Crystals that contain tellurium: mean nearest-neighbour distance and density

Using CP2K at the LDA level, the mean nearest-neighbour distance and density were obtained for 12 crystals that contain tellurium. They are listed below. Calculations of this kind do not show whether all of these crystals can be made, and some exist only on paper.

| crystal | structure | mean nearest-neighbour distance (Å) | density (g/cm³) |
|---|---|---|---|
| Cd4TeSeS2 | Amm2 | 2.57 | 5.48 |
| Cd2TeSe | R3m | 2.66 | 5.88 |
| GaInGe2Te6 | P312 | 2.60 | 6.16 |
| Sn3Te2S | I4/mmm | 2.93 | 6.33 |
| Cd2Sn2TeSe2S | Pmm2 | 2.83 | 6.67 |
| ZnSnTeSe | P4/mmm | 2.85 | 6.73 |
| CdTe2C | R3m | 2.36 | 6.76 |
| In2GeTe4 | R3m | 2.88 | 6.77 |
| Cd3Hg3Te5Se | P3m1 | 2.75 | 7.00 |
| BiSbTe3 | P2_1/m | 3.02 | 7.32 |
| Cd4SnTe5 | R-3m | 2.98 | 7.35 |
| BiSbTe2 | P3m1 | 3.04 | 7.58 |

On the whole, the density is higher where the mean nearest-neighbour distance is larger. The tendency does not hold for Sn3Te2S and Cd3Hg3Te5Se. Although Sn3Te2S has the larger mean nearest-neighbour distance of the two (2.93 Å, 2.75 Å), its density of 6.33 g/cm³ is lower than the 7.00 g/cm³ of Cd3Hg3Te5Se. Likewise, Cd2TeSe and CdTe2C do not follow the pattern. Cd2TeSe has the larger mean nearest-neighbour distance, 2.66 Å against 2.36 Å. Its density, however, is lower than the one obtained for CdTe2C: 5.88 g/cm³ compared with 6.76 g/cm³. The extremes of mean nearest-neighbour distance are BiSbTe2 with 3.04 Å and CdTe2C with 2.36 Å.